Each row is one of 17 crystals of 5 elements. The columns hold effective electron mass, effective hole mass and mean nearest-neighbour distance. The values come from r2SCAN calculations run in VASP.

```
crystal               electron mass (mₑ)  hole mass (mₑ)  mean nearest-neighbour distance (Å)
ZrTiSi2N4O2 (P1)                   2.622            2.08                                1.714
ScAlSnPbO6 (R3)                    1.129            1.88                                2.027
HfSi2Ge4SnO16 (Cm)                 0.332            1.46                                1.862
SrMgZrSnO6 (I-4)                   0.392            1.41                                2.127
KLaZrSnO6 (P-42_1m)                0.435            1.40                                2.177
Li4Mg2Sn2SeS7 (P1)                 0.472            0.91                                2.421
Al4Cu2AsPSe4 (C222)                0.273            0.50                                2.396
Mg3Zn3TeSe3S2 (Pm)                 0.190            0.48                                2.444
CaAgAuSiS4 (C2)                    0.325            0.45                                2.291
CsKAgSbCl6 (F-43m)                 0.362            0.40                                2.869
Mg2Ag4GeSnSe8 (C2)                 0.127            0.35                                2.522
Zn4AlGaAg2Se8 (Amm2)               0.126            0.35                                2.446
ZnCd2HgSe2S2 (Aem2)                0.096            0.23                                2.488
Be2SiSnSb2As2 (P1)                 0.276            0.17                                2.375
Be2SiSnSb3As (P1)                  0.260            0.16                                2.405
Cs2SnPbBrCl5 (I4mm)                0.273            0.16                                3.023
CsSnIBrCl (P4/mmm)                 0.096            0.05                                3.120
```

The mean nearest-neighbour distance ranges from 1.714 Å for ZrTiSi2N4O2 to 3.120 Å for CsSnIBrCl. Crystals with a larger effective hole mass mostly have a smaller mean nearest-neighbour distance. Compare CsKAgSbCl6 with Be2SiSnSb3As. The effective hole mass of CsKAgSbCl6, 0.40 mₑ, is larger than the 0.16 mₑ of Be2SiSnSb3As. The mean nearest-neighbour distance of CsKAgSbCl6, 2.869 Å, is larger than the 2.405 Å of Be2SiSnSb3As. This goes against the tendency.